Listed here are 8 hafnium-doped crystals with their maximum atomic spin moment, distance to the site's neighbours, change in volume per atom and maximum gap near the Fermi level, all calculated with PBEsol using VASP 6.6.1.

```
crystal    crystal structure                      defect  max. spin moment of an atom (μB)  mean distance to neighbours (Å)  change in volume (%)  max. gap near the Fermi level (eV)
Y2Si2O7                 C2/m  Hf-doped, cell of 33 atoms                              0.42                           2.1418                  -1.7                                4.47
LiBiO3                   R3c  Hf-doped, cell of 40 atoms                              0.08                           2.0745                  -0.4                                0.90
LiNbO3                   R-3  Hf-doped, cell of 40 atoms                              0.08                           2.0708                   0.8                                3.87
Na2TaNbO6                 R3  Hf-doped, cell of 40 atoms                              0.10                           2.0673                   0.8                                4.19
La2TiZnO6                R-3  Hf-doped, cell of 30 atoms                              0.42                           2.0647                   0.2                                3.00
Li2NbBiO6                R-3  Hf-doped, cell of 40 atoms                              0.06                           2.0545                   1.1                                1.41
LuYTa2O8                  C2  Hf-doped, cell of 24 atoms                              0.16                           2.0053                   0.4                                3.94
Ba4Nb2O9              P6_3/m  Hf-doped, cell of 30 atoms                              0.12                           1.9853                   1.1                                3.68
```

Taking the 4 crystals that contain niobium separately gives a mean change in volume per atom of 1.0 %, while the remaining crystals average -0.4 %. There is a general tendency for a larger change in volume per atom to be accompanied by a smaller distance to the site's neighbours. Hf-doped LiNbO3 is an exception: its change in volume per atom is larger than that of Hf-doped La2TiZnO6 (0.8 % against 0.2 %), yet its distance to the site's neighbours is larger (2.0708 Å against 2.0647 Å).